Shear modulus, elastic constant C12, elastic constant C11 and lattice parameter a for a set of crystals of space group Pm-3

We start with a table of 10 crystals of space group Pm-3. Its columns show the shear modulus, elastic constant C12, elastic constant C11 and lattice parameter a, each calculated with MACE 0.3.16 at the MACE-MPA-0 level.

\begin{tabular}{lrrrr}
\hline
crystal & shear modulus (GPa) & C12 (GPa) & C11 (GPa) & a (Å) \\
\hline
V6NiSi & 75.2 & 110.54 & 272 & 4.66 \\
CuPtMo6 & 81.7 & 212.12 & 466 & 4.98 \\
AlPtW6 & 121.8 & 213.33 & 550 & 5.00 \\
Nb6SiAs & 90.2 & 109.52 & 344 & 5.14 \\
Nb6InSi & 71.7 & 81.38 & 269 & 5.23 \\
Nb6GaIn & 58.7 & 71.51 & 204 & 5.25 \\
CaMgPt6O8 & 35.5 & 139.02 & 259 & 5.81 \\
MgPt6PbO8 & 61.2 & 142.00 & 268 & 5.83 \\
SrMgPt6O8 & 56.4 & 137.11 & 257 & 5.84 \\
BaMgPt6O8 & 62.0 & 137.14 & 264 & 5.88 \\
\hline
\end{tabular}

Broadly speaking, where the lattice parameter a is larger, the elastic constant C11 is lower. Compared with Nb6GaIn, BaMgPt6O8 has the larger lattice parameter a (5.88 Å against 5.25 Å), yet its elastic constant C11 of 264 GPa is higher than the 204 GPa of Nb6GaIn. AlPtW6 and V6NiSi form another exception: AlPtW6 has the larger lattice parameter a (5.00 Å against 4.66 Å), yet its elastic constant C11 of 550 GPa is higher than that of V6NiSi, which is 272 GPa. The largest lattice parameter a in this table is that of BaMgPt6O8, 5.88 Å, while the smallest is that of V6NiSi, 4.66 Å. The mean lattice parameter a is 5.84 Å for the 4 crystals that contain oxygen, and 5.04 Å for those that do not. For CaMgPt6O8 5.81 Å, SrMgPt6O8 5.84 Å, BaMgPt6O8 5.88 Å, where a single element moves down its group, the lattice parameter a rises steadily from one crystal to the next.